Calculated with PET-OMat-S in UPET 0.3.1, the volume per atom, Poisson's ratio and elastic constant C13 of 7 crystals that contain silver are summarized in the following table.

| crystal | volume per atom (Å³) | Poisson's ratio | C13 (GPa) |
|---|---|---|---|
| AlInAg2Te4 (I-4) | 33.2 | 0.3325 | 32.8 |
| Gd2AgGe2 (P4/mbm) | 22.5 | 0.2681 | 52.3 |
| Cu4AgS4 (P-3m1) | 17.2 | 0.4166 | 43.9 |
| Li2Ag (P6/mmm) | 16.3 | 0.3234 | 18.1 |
| Al2CuAg (P4/mmm) | 15.2 | 0.3985 | 76.3 |
| Al3CoAgPt (P4mm) | 14.3 | 0.3796 | 116.0 |
| AgPO3 (R-3) | 11.0 | 0.3231 | 47.6 |

In the present data, elastic constant C13 and Poisson's ratio vary largely independently of each other. Among the crystals listed, the highest Poisson's ratio is found for Cu4AgS4, at 0.4166, while Gd2AgGe2 has the lowest, at 0.2681.